For 7 crystals that contain zinc, the minimum direct gaps were computed with revTPSS in VASP 6.6.1, and the results appear in the table. Before these calculations, the crystal structures had been relaxed with r2SCAN. No calculation was needed for the mean atomic mass, which followed from each formula.

| crystal | structure | minimum direct gap (eV) | mean atomic mass (u) |
|---|---|---|---|
| Mg3Zn2O5 | Immm | 3.05 | 28 |
| Mg4ZnO5 | I4/mmm | 3.76 | 24 |
| ZnSnAsP | I2_12_12_1 | 0.48 | 72 |
| ZnCd2Te3 | Imm2 | 0.98 | 112 |
| MgZn2CdO4 | Amm2 | 0.70 | 41 |
| MgZnSn2O6 | R3 | 2.07 | 42 |
| Mg5ZnO6 | P4/mmm | 3.82 | 24 |

Where the minimum direct gap was larger, the mean atomic mass was usually lower. A counterexample came from ZnCd2Te3 and ZnSnAsP: with 0.98 eV the minimum direct gap of ZnCd2Te3 was larger than the 0.48 eV of ZnSnAsP, but its mean atomic mass of 112 u was higher than 72 u. At one end of the range was Mg5ZnO6, with a minimum direct gap of 3.82 eV. At the other was ZnSnAsP, with 0.48 eV.